**Calculated density of states near the Fermi level and volume per atom for crystals of space group I4/mmm**

Using VASP at the revTPSS level, we computed the density of states near the Fermi level and volume per atom of 9 crystals of space group I4/mmm. The table collects these results.

```
crystal   DOS within 0.2 eV of the Fermi level (states/eV per atom)  volume per atom (Å³)
La2Sb                                                         1.360                  32.0
YNi2Si2                                                       0.611                  14.6
ZrNb2N3                                                       0.432                  11.3
NbW2                                                          0.388                  16.2
SrPd2As2                                                      0.380                  19.5
NbAl3                                                         0.350                  15.7
Cu3Pt                                                         0.331                  12.3
AlCu3                                                         0.314                  11.9
HfAl3                                                         0.287                  16.8
```

Knowing the volume per atom of a crystal here tells us little about its density of states near the Fermi level. The density of states near the Fermi level is highest for La2Sb, at 1.360 states/eV per atom, and lowest for HfAl3, at 0.287 states/eV per atom.